Results for crystals of three elements: formation energy, elastic constant C13 and elastic constant C33

This table holds calculated values of formation energy, elastic constant C13 and elastic constant C33 for 12 crystals of three elements. The calculations used PET-MAD-S 1.6 and were run in UPET.

```
crystal  structure  formation energy (eV/atom)  C13 (GPa)  C33 (GPa)
Ge5Pb4C        R3m                      0.5850         32         86
Mg2PBr        P3m1                     −1.1631         24        104
InPd5Sn        R3m                     −0.3946         90        154
BaAlSn       P-6m2                     −0.5780         23         57
Si4PbC5        I-4                      0.1059        130        335
BaAlGe       P-6m2                     −0.5874         25         85
SiSnC3         R3m                      0.7309         78        487
In2TeS2     I4/mmm                     −0.1787         55         72
Mg2PCl        P3m1                     −1.2703         26        109
In2CS          R3m                      0.0871         36        127
Nb6PtRh     P4/mmm                     −0.1652        127        202
NaMgAs      P4/nmm                     −0.7979         19         75
```

As the elastic constant C13 grows, the formation energy tends to grow with it, though not in every case. Compare InPd5Sn and Ge5Pb4C: the elastic constant C13 is 90 GPa for InPd5Sn and 32 GPa for Ge5Pb4C, while the formation energy is −0.3946 eV/atom and 0.5850 eV/atom. Against the tendency, the formation energy of InPd5Sn is lower.

Likewise, Mg2PCl has a higher elastic constant C13 than BaAlSn (26 GPa against 23 GPa), and still its formation energy is lower: −1.2703 eV/atom for Mg2PCl, −0.5780 eV/atom for BaAlSn. The formation energy spans from −1.2703 eV/atom for Mg2PCl to 0.7309 eV/atom for SiSnC3.